Here we turn to 9 crystals of space group P2. Their minimum direct gaps, as listed in the table, come from calculations with PBE performed in CP2K 2026.2. Geometries were taken from an earlier relaxation with PBEsol. Unlike the other columns, the mean atomic mass requires no calculation, since it is fixed by the formula.

| crystal | mean atomic mass (u) | minimum direct gap (eV) |
|---|---|---|
| MgTa2SiO8 | 45.19 | 3.71 |
| MgHfTa2O8 | 57.72 | 4.01 |
| WGePbO6 | 62.18 | 3.63 |
| SiSn3O8 | 42.68 | 1.55 |
| TiSiO4 | 23.32 | 4.03 |
| YScTa2O8 | 51.98 | 4.25 |
| LuScTa2O8 | 59.15 | 4.12 |
| MgTiTa2O8 | 46.84 | 2.80 |
| ZrSiO4 | 30.55 | 4.73 |

Across these crystals, mean atomic mass and minimum direct gap appear to vary independently of one another. The crystals MgHfTa2O8 and TiSiO4 have nearly the same minimum direct gap (4.01 eV and 4.03 eV), yet they differ clearly in mean atomic mass, with 57.72 u and 23.32 u.

It should be kept in mind that calculations like these cannot tell whether all of the crystals can be made. Several exist only on paper.